# Results for crystals of space group Amm2 that contain silicon: formation energy and maximum atomic spin moment

This table contains 14 crystals of space group Amm2 that contain silicon together with their formation energy and maximum atomic spin moment. None of the values were taken from elsewhere, since I calculated all of them with PBE in VASP.

```
crystal        formation energy (eV/atom)  max. spin moment of an atom (μB)
VWSi4                              −0.134                               0.4
Lu2Fe8Si                           −0.160                               2.2
Ti2VCo3Si3                         −0.708                               0.5
La3Ni3Si7                          −0.764                               0.0
MnFe4Si3                           −0.376                               2.7
Ca5Co17Si2Ge6                      −0.231                               1.3
Ba5Co17Si8                         −0.176                               1.3
Zr3Mn2Si3                          −0.400                               3.1
Zr2VPd3Si3                         −0.796                               1.0
Nb3Mn2CoSi3                        −0.591                               1.4
La4Fe3Si5                          −0.473                               1.8
MnRe11Si4                          −0.097                               2.3
La3MnNi2Si7                        −0.661                               2.4
Sc3Mn2OsSi3                        −0.661                               2.5
```

Of all the crystals in the table, MnRe11Si4 has the highest formation energy (−0.097 eV/atom) and Zr2VPd3Si3 the lowest (−0.796 eV/atom). Comparing the formation energy with the maximum atomic spin moment, I did not see a consistent pattern in these crystals. The mean formation energy is −0.633 eV/atom among the 3 crystals that contain lanthanum and −0.394 eV/atom among those that do not.